**Progress table: densities of crystals of two elements**

The table below lists the densities I have calculated so far for 14 crystals of two elements, using revPBE+D4 in GPAW 26.7.0. The mean atomic mass column is taken from the formulas and not from any of the runs.

| crystal | structure | density (g/cm³) | mean atomic mass (u) |
|---|---|---|---|
| TaN | rock salt | 15.3 | 97.5 |
| ReB2 | P6_3/mmc | 12.9 | 69.3 |
| Cu3Au | Cu3Au type | 12.4 | 96.9 |
| PbTe | CsCl type | 8.6 | 167.4 |
| ScGa3 | Cu3Au type | 6.5 | 63.5 |
| CuI | zinc blende | 5.9 | 95.2 |
| SrO | rock salt | 4.9 | 51.8 |
| CsI | CsCl type | 4.2 | 129.9 |
| ZnS | wurtzite | 4.2 | 48.7 |
| AlN | rock salt | 4.2 | 20.5 |
| ZrS2 | CdI2 type | 4.0 | 51.8 |
| SiC | wurtzite | 3.2 | 20.0 |
| BP | wurtzite | 3.1 | 20.9 |
| MgB2 | P6/mmm | 2.8 | 15.3 |

TaN comes out with the highest density in the table, 15.3 g/cm³, while the lowest density, 2.8 g/cm³, belongs to MgB2. On the whole, a higher mean atomic mass is mostly found in the crystals whose density is higher. The trend does not hold for ReB2 and CsI. Although the density of ReB2 is higher (12.9 g/cm³ compared with 4.2 g/cm³), its mean atomic mass of 69.3 u is lower than the 129.9 u of CsI. CsI is less dense than ReB2 even though its atoms are heavier. The reason is that they take up more room: the volume per atom is 50.83 Å³ against 8.92 Å³. Since density is the mean atomic mass divided by the volume per atom, this accounts for the difference.